**Lattice parameter b, density and lattice parameter a of crystals of space group Cmm2, calculated values**

I computed the lattice parameter b, density and lattice parameter a for 10 crystals of space group Cmm2 with PET-OMat-S+D3(BJ), using UPET 0.3.1, and collect the results in the following table. I did not calculate the mean atomic mass. It is fixed by the chemical formula alone.

| crystal | b (Å) | density (g/cm³) | a (Å) | mean atomic mass (u) |
|---|---|---|---|---|
| TaCu3Te2Se2 | 8.16 | 7.07 | 7.986 | 98.09 |
| Ga2In2SbP3 | 8.28 | 4.87 | 8.194 | 72.97 |
| Ti3SnN4Cl4 | 7.89 | 3.70 | 6.680 | 38.34 |
| InB7N8 | 12.59 | 3.28 | 5.316 | 18.91 |
| ScB7N8 | 11.83 | 2.71 | 5.308 | 14.54 |
| In5CuSe4S4 | 8.12 | 4.97 | 7.947 | 77.27 |
| W2Se3O3 | 9.29 | 5.10 | 7.224 | 81.57 |
| ZrTi3N4Cl4 | 7.97 | 3.49 | 6.647 | 36.05 |
| AlGaIn2As2P2 | 8.18 | 4.64 | 8.121 | 67.27 |
| HfTi3N4Cl4 | 7.98 | 4.21 | 6.622 | 43.33 |

Crystals with a larger lattice parameter a mostly have a higher mean atomic mass as well. The tendency does not hold for AlGaIn2As2P2 and W2Se3O3: although the lattice parameter a of AlGaIn2As2P2 (8.121 Å) is larger than that of W2Se3O3 (7.224 Å), the mean atomic mass of AlGaIn2As2P2 (67.27 u) is lower than that of W2Se3O3 (81.57 u). Likewise, Ga2In2SbP3 has a larger lattice parameter a than TaCu3Te2Se2 (8.194 Å against 7.986 Å), but I find its mean atomic mass to be lower: 72.97 u against 98.09 u. I find the largest lattice parameter a for Ga2In2SbP3 (8.194 Å) and the smallest for ScB7N8 (5.308 Å). Whether all of these crystals can be made is not something these calculations show, and some exist only on paper.